Results for crystals that contain selenium: shear modulus and Debye temperature

Below are 19 crystals that contain selenium with their shear modulus and Debye temperature. All values were calculated with PBEsol using the unnamed plane-wave code. Whether every one of these crystals can be made is not something these calculations show. A few exist only on paper.

```
crystal,shear modulus (GPa),elastic Debye temperature (K)
ZnInCuSe3 (Cm),24.4,242.08
Zn2AlAgSe4 (I-42m),23.5,249.16
ThSbSe (P4/nmm),40.3,234.37
InCdAgSe3 (Cm),14.3,175.52
Cu2HgSiSe2S2 (Fmm2),26.9,261.87
Nb4Se3S (P-6m2),90.3,437.00
Sn5Te4Se (I4/mmm),28.6,222.69
InHgPSe (R3m),22.4,206.01
Sn8Te4SeS3 (R-3m),30.7,244.32
BeAg2SnSe4 (I-4),18.6,209.34
InAgSe2 (P3m1),10.0,147.24
Sn3PbSe4 (Pm-3m),30.3,233.71
ScSe (NiAs type),54.5,395.88
Zn2Cd2SeS3 (R3m),22.7,255.45
GaInAg2Se4 (I-4),16.3,191.07
Ge8Te4SeS3 (R-3m),44.8,322.94
AlAgHg2Se4 (I-42m),16.1,174.73
MgInAsSe (R3m),19.9,234.61
AgSbSe (Pnma),11.4,151.94
```

There is a general tendency here: the shear modulus is mostly higher where the Debye temperature is higher. Zn2Cd2SeS3 doesn't follow this tendency: its Debye temperature is higher than that of ThSbSe (255.45 K against 234.37 K), yet its shear modulus is lower (22.7 GPa against 40.3 GPa). The shear modulus ranges from 10.0 GPa for InAgSe2 up to 90.3 GPa for Nb4Se3S. For the 7 crystals that contain silver, the mean shear modulus comes to 15.7 GPa. The remaining crystals average 36.3 GPa.